The 11 crystals of space group R3m in the following table were each treated with GLLB-SC in GPAW, and the table shows the calculated effective electron mass and minimum direct gap. The crystal structures had been relaxed with r2SCAN before these calculations were carried out.

```
crystal    electron mass (mₑ)  minimum direct gap (eV)
BaPH                     0.48                     2.46
Tl3Se3N                  0.35                     0.67
ScGe3H3O6                0.95                     3.99
Tl3AsSe3                 0.37                     1.70
Ba3AsPO8                 0.59                     7.84
MgHgS2                   0.16                     1.83
Sn4Se3S5                 0.39                     1.52
BaAsH                    0.45                     2.24
Ga2AsP                   0.11                     1.78
ZrSiC2                   0.60                     2.08
BaSbH                    0.41                     1.81
```

As the effective electron mass becomes larger, the minimum direct gap mostly becomes larger too, with some exceptions. Sn4Se3S5 and MgHgS2 go against this tendency. The effective electron mass is larger for Sn4Se3S5 (0.39 mₑ) than for MgHgS2 (0.16 mₑ), whereas the minimum direct gap of Sn4Se3S5, 1.52 eV, is smaller than that of MgHgS2, 1.83 eV. For the 4 crystals that contain hydrogen, the mean effective electron mass comes to 0.57 mₑ. For all other crystals it is 0.37 mₑ.